Distance to the site's neighbours, substitution energy and maximum gap near the Fermi level for point defects in crystals that contain sulfur

Each row is one of 10 point defects in crystals that contain sulfur. The columns hold distance to the site's neighbours, substitution energy and maximum gap near the Fermi level. The values come from PBE+D3(BJ) calculations run in the unnamed code.

| crystal | crystal structure | defect | mean distance to neighbours (Å) | substitution energy (eV) | max. gap near the Fermi level (eV) |
|---|---|---|---|---|---|
| W3MoS8 | Imm2 | V-doped, cell of 24 atoms | 2.35 | -0.1 | 0.7 |
| Ga3InSe2S2 | P3m1 | Al-doped, cell of 32 atoms | 2.35 | -0.9 | 1.1 |
| Ga3InS4 | P3m1 | Zn-doped, cell of 32 atoms | 2.36 | 0.6 | 1.0 |
| Mo4TeSe4S3 | Cm | As-doped, cell of 24 atoms | 2.51 | 1.4 | 0.4 |
| GaInS2 | R3m | Cd-doped, cell of 28 atoms | 2.54 | 1.0 | 0.7 |
| SnS2 | CdI2 type | P-doped, +1.6% biaxial strain in the (0001) plane, cell of 27 atoms | 2.61 | 2.1 | 0.7 |
| WS2 | P6_3/mmc | Br-doped, +2.4% biaxial strain in the (0001) plane, cell of 24 atoms | 2.65 | 1.9 | 0.5 |
| Ga3InSe3S | P3m1 | Sn-doped, +2% biaxial strain in the (0001) plane, cell of 32 atoms | 2.66 | 1.1 | 0.3 |
| WSeS | P3m1 | Sb-doped, cell of 36 atoms | 2.78 | 2.2 | 0.4 |
| Mo4Se3S5 | P3m1 | Bi-doped, cell of 36 atoms | 2.89 | 2.4 | 0.5 |

Where the maximum gap near the Fermi level is larger, the distance to the site's neighbours is usually smaller. P-doped SnS2 and As-doped Mo4TeSe4S3 are one exception to this. The maximum gap near the Fermi level of P-doped SnS2 is larger (0.7 eV against 0.4 eV). Its distance to the site's neighbours is larger (2.61 Å against 2.51 Å). For the 4 crystals that contain indium, the maximum gap near the Fermi level averages 0.8 eV. For all others it averages 0.5 eV. The maximum gap near the Fermi level ranges from 0.3 eV for Sn-doped Ga3InSe3S to 1.1 eV for Al-doped Ga3InSe2S2.

The defects carry no charge. Atoms added or removed are taken from or given to the pure elements.